Calculated elastic constant C33, effective hole mass and Debye temperature for crystals that contain selenium

The table lists elastic constant C33, effective hole mass and Debye temperature for 12 crystals that contain selenium. All values were calculated at the PBEsol level with VASP 6.6.1.

```
crystal              C33 (GPa)  hole mass (mₑ)  elastic Debye temperature (K)
MgCd3TeSe3 (P3m1)         76.2            0.30                         177.88
RbInSe2 (R-3m)            67.9            0.53                         208.22
In4CdP4Se (R3m)          116.8            0.12                         267.70
ZnBe3Se2S2 (R3m)         179.2            0.43                         453.81
CdPb3Se4 (R-3m)           80.6            0.21                         191.90
Zn3BeSeS3 (P3m1)         161.7            0.43                         370.58
Zn2CdSe2S (I-4m2)         86.1            0.23                         251.41
Mg2HgTe2Se (I-4m2)        44.4            0.23                         170.40
BaLi4Se2I2 (P4/mmm)       31.0            0.72                         175.44
ZnCu2SiSe4 (I-42m)        97.8            0.18                         286.91
Mg2Cd2TeSe3 (P3m1)        73.2            0.40                         189.33
Li2AlGaSe4 (I-4)          52.2            0.49                         245.30
```

Crystals with a higher Debye temperature mostly have a higher elastic constant C33 as well. Compare Li2AlGaSe4 (Debye temperature 245.30 K, elastic constant C33 52.2 GPa) with MgCd3TeSe3 (Debye temperature 177.88 K, elastic constant C33 76.2 GPa). Here the crystal with the higher Debye temperature has the lower elastic constant C33. Of all entries, ZnBe3Se2S2 has the highest Debye temperature, 453.81 K. Mg2HgTe2Se has the lowest one, 170.40 K.